**Distance to the site's neighbours and change in volume per atom of point defects in crystals that contain zirconium**

In the table below, 14 point defects in crystals that contain zirconium are listed together with their distance to the site's neighbours and change in volume per atom, which were calculated with r2SCAN using VASP.

```
crystal	crystal structure	defect	mean distance to neighbours (Å)	change in volume (%)
Zr2HfN3	P-3m1	25% Nb	2.2693	-1.887
ZrV2	cubic Laves	12.5% Ti	3.0046	-1.069
ZrSeS	Imma	P-doped, cell of 24 atoms	2.5811	-1.027
Ba2ZrTiO6	Fm-3m	Ta-doped, cell of 40 atoms	2.0174	-0.721
ZrTi2N3	P-3m1	11.1% Nb	2.2578	-0.457
Zr2CN	P4/mmm	8.33% Hf	2.3203	-0.451
Zr3HfO8	I-42m	Nb-doped, cell of 48 atoms	2.0067	-0.380
LiZrAlPd	F-43m	Hf-doped, cell of 32 atoms	2.7286	-0.325
ZrW2	cubic Laves	Nb-doped, cell of 24 atoms	2.7264	0.498
ZrN	rock salt	12.5% Ru	2.3976	0.881
ZrHfO4	P-4m2	12.5% Y	2.2520	1.148
ZrTiN2	P3m1	16.7% C	2.1672	1.230
ZrCoBi	half-Heusler	25% Fe	2.7049	1.366
ZrO2	P4_2/nmc	6.25% P	2.3914	8.545
```

- In this set, the distance to the site's neighbours is largest for ZrV2 with 12.5% Ti and smallest for Nb-doped Zr3HfO8, with values of 3.0046 Å and 2.0067 Å.
- In this set of crystals, the change in volume per atom shows no clear dependence on the distance to the site's neighbours.
- The mean distance to the site's neighbours is 2.1669 Å among the 4 crystals that contain oxygen and 2.5158 Å among those that do not.
- ZrN with 12.5% Ru (distance to the site's neighbours 2.3976 Å, change in volume per atom 0.881 %) and ZrO2 with 6.25% P (distance to the site's neighbours 2.3914 Å, change in volume per atom 8.545 %) agree closely in the first property but not in the second.